Log entry, crystals of three elements: density, basal-plane phonon-limited hole mobility at 300 K and formation energy

Below are calculated density, basal-plane phonon-limited hole mobility at 300 K and formation energy for 9 crystals of three elements. The method throughout is r2SCAN, and the code is VASP 6.6.1. Mobilities combine HSE06 bands (VASP) with GGA electron–phonon couplings (Quantum ESPRESSO). The mean atomic mass is not a calculated result. It follows directly from the formula.

| crystal | structure | density (g/cm³) | basal-plane phonon-limited hole mobility at 300 K (cm²/(V s)) | mean atomic mass (u) | formation energy (eV/atom) |
|---|---|---|---|---|---|
| AlAgTe2 | P-4m2 | 5.28 | 257 | 97.51 | -0.409 |
| Be2SeS | P-4m2 | 3.39 | 243 | 32.26 | -1.068 |
| Zn2TeSe | P3m1 | 5.47 | 204 | 84.33 | -0.671 |
| AlB2N3 | P3m1 | 3.39 | 56 | 15.10 | -1.119 |
| BaMg2P2 | P-3m1 | 3.27 | 49 | 49.58 | -1.110 |
| SrCa2Sb2 | P-3m1 | 3.72 | 22 | 82.26 | -1.247 |
| LiInSe2 | R-3m | 5.38 | 16 | 69.93 | -0.992 |
| SrCa2As2 | P-3m1 | 3.43 | 9 | 63.52 | -1.401 |
| SrCa2P2 | P-3m1 | 2.65 | 7 | 45.94 | -1.339 |

The basal-plane phonon-limited hole mobility at 300 K ranges from 7 cm²/(V s) for SrCa2P2 up to 257 cm²/(V s) for AlAgTe2. Crystals with a higher basal-plane phonon-limited hole mobility at 300 K tend to have a higher formation energy as well, though this is a tendency and not a strict rule.

For AlB2N3 and LiInSe2 the rule breaks down. The basal-plane phonon-limited hole mobility at 300 K is 56 cm²/(V s) for AlB2N3 and 16 cm²/(V s) for LiInSe2, while the formation energy is -1.119 eV/atom for AlB2N3 and -0.992 eV/atom for LiInSe2, so the formation energy of AlB2N3 is lower. Averaged over the 3 crystals that contain calcium, the basal-plane phonon-limited hole mobility at 300 K is 13 cm²/(V s), compared with 138 cm²/(V s) for the remaining ones.